**Overview of density, minimum direct gap and volume per atom for crystals that contain lithium**

Here we collect 12 crystals that contain lithium and their density, minimum direct gap and volume per atom. Every value was calculated with r2SCAN+rVV10, using the unnamed code.

\begin{tabular}{lrrrr}
\hline
crystal & structure & density (g/cm³) & minimum direct gap (eV) & volume per atom (Å³) \\
\hline
Li5BrCl4 & I4/mmm & 2.5 & 6.84 & 17.2 \\
Li2BiSbO6 & R3 & 6.3 & 2.46 & 11.6 \\
Li4HfCO6 & C2 & 4.1 & 5.02 & 10.5 \\
Li2Nb4O11 & C2/m & 4.2 & 3.14 & 13.1 \\
Li2VBiO6 & R3 & 5.7 & 1.61 & 10.8 \\
Li2HN & R3m & 1.5 & 3.22 & 8.1 \\
LiWBiO6 & Imma & 5.8 & 2.02 & 15.7 \\
Li2NbBiO6 & R-3 & 6.2 & 2.24 & 11.1 \\
Li4TiCO6 & C2 & 2.6 & 4.65 & 9.8 \\
Li2SnN2 & P-3m1 & 5.4 & 2.82 & 9.9 \\
ThLi2N2 & P-3 & 7.0 & 2.74 & 12.9 \\
Li2BiPO6 & R3 & 5.8 & 2.04 & 10.0 \\
\hline
\end{tabular}

In terms of minimum direct gap, Li2VBiO6 sits at the low end with 1.61 eV and Li5BrCl4 at the high end with 6.84 eV. On the whole, the density and the minimum direct gap move in opposite directions: a higher density tends to come with a smaller minimum direct gap. ThLi2N2 and Li2VBiO6 do not follow this. The density of ThLi2N2 is higher (7.0 g/cm³ versus 5.7 g/cm³), but its minimum direct gap of 2.74 eV is larger than the 1.61 eV of Li2VBiO6. The mean minimum direct gap is 2.07 eV for the 5 crystals that contain bismuth and 4.06 eV for all other crystals in the table.

Keep in mind that these calculations say nothing about whether every crystal here can be made. Some are known only on paper.